# Table of band gaps for crystals of space group Cm

The table lists the band gaps of 11 crystals of space group Cm, calculated with HSE06 in the unnamed code. These calculations start from structures that had already been relaxed with r2SCAN. The mean atomic mass is not a calculated result but follows directly from the formula.

| crystal | band gap (eV) | mean atomic mass (u) |
|---|---|---|
| Ge2Sn3 | 0.00 | 100 |
| Hf2NbVN4 | 0.00 | 70 |
| NiPd2Sn4 | 0.00 | 107 |
| Cu3Ag6Pd3Sn4 | 0.00 | 102 |
| ZrTiN2 | 0.00 | 42 |
| Ga2SbAs | 0.47 | 84 |
| Ga4SbAs3 | 0.51 | 78 |
| Sr2MgCd3Bi2Sb2 | 0.57 | 120 |
| Sr2Mg3CdBi2Sb2 | 1.21 | 102 |
| Zn2SeS | 2.89 | 60 |
| Li3Al2GaO6 | 3.20 | 20 |

The mean atomic mass and the band gap do not appear to be related in any consistent way here. Crystals that contain tin, of which there are 3, have a mean band gap of 0.00 eV. The rest average 1.11 eV.